Listed below are 11 crystals that contain oxygen with their band gaps. These are calculated values, obtained with HSE06 in VASP. The structures were not relaxed in these calculations but had been relaxed with PBE before. I should add that the mean atomic mass comes from the formula, not from the calculations.

<table>
<tr><th>crystal</th><th>band gap (eV)</th><th>mean atomic mass (u)</th></tr>
<tr><td>V3MnAg2O8 (R3m)</td><td>1.88</td><td>39.39</td></tr>
<tr><td>NaSbO2 (C2/c)</td><td>2.42</td><td>44.19</td></tr>
<tr><td>GaInCu2O4 (Pmma)</td><td>1.69</td><td>46.95</td></tr>
<tr><td>Ta3NbO10 (Amm2)</td><td>4.05</td><td>56.84</td></tr>
<tr><td>LaAlO3 (R-3c)</td><td>5.55</td><td>42.78</td></tr>
<tr><td>NaLiTa2O4 (P-3m1)</td><td>2.46</td><td>56.98</td></tr>
<tr><td>SrRuO3 (cubic perovskite)</td><td>0.00</td><td>47.34</td></tr>
<tr><td>HfSn3O8 (Cmmm)</td><td>3.25</td><td>55.22</td></tr>
<tr><td>LaSc2BO6 (R32)</td><td>4.99</td><td>33.56</td></tr>
<tr><td>NaSn2BiO6 (P4mm)</td><td>2.72</td><td>56.54</td></tr>
<tr><td>TlSbO3 (R-3)</td><td>3.49</td><td>74.83</td></tr>
</table>

Of the crystals in the table, LaAlO3 has the largest band gap, at 5.55 eV, and SrRuO3 has the smallest band gap, at 0.00 eV. There is no evident connection between the band gap and the mean atomic mass among these crystals.

Calculations of this kind do not show whether all of these crystals can actually be made, and some of them exist only on paper.